Here we compare 18 crystals that contain aluminium. For each one the table gives the Poisson's ratio, Young's modulus and band gap. The values come from PBE calculations in VASP.

```
crystal          structure  Poisson's ratio  Young's modulus (GPa)  band gap (eV)
NbAlRu2            Heusler            0.281                    305          0.000
ScAl2          cubic Laves            0.190                    164          0.000
TiAlIr                P3m1            0.351                    145          0.000
AlCo2Ir             P4/mmm            0.304                    234          0.000
Al3PN2                Imm2            0.255                    206          0.000
Al2CoCu             P4/mmm            0.290                    178          0.000
Sc3AlSi              Pm-3m            0.232                     99          0.000
Al3Ga3Sb3AsP2         P31m            0.250                     88          0.173
Al3GaIn2As6           P3m1            0.264                     83          0.231
GaAlSb2              P-4m2            0.245                     72          0.345
Al3BP2N2                Pm            0.275                    183          0.610
Al2InAsP2             P3m1            0.268                     96          0.822
AlSb              wurtzite            0.261                     71          0.930
Al5AsP4                R3m            0.259                    115          1.323
YAlP2                 P3m1            0.435                     23          1.348
Al2SeS              Pmn2_1            0.277                     46          1.768
ScAl3N4              Pm-3m            0.184                    434          2.093
MgZnAl4O8            F-43m            0.272                    254          4.308
```

In this table the Poisson's ratio and the band gap show no clear relation. Group the crystals. Those that contain scandium (3 of them) average 0.202 in Poisson's ratio. The remaining ones average 0.286.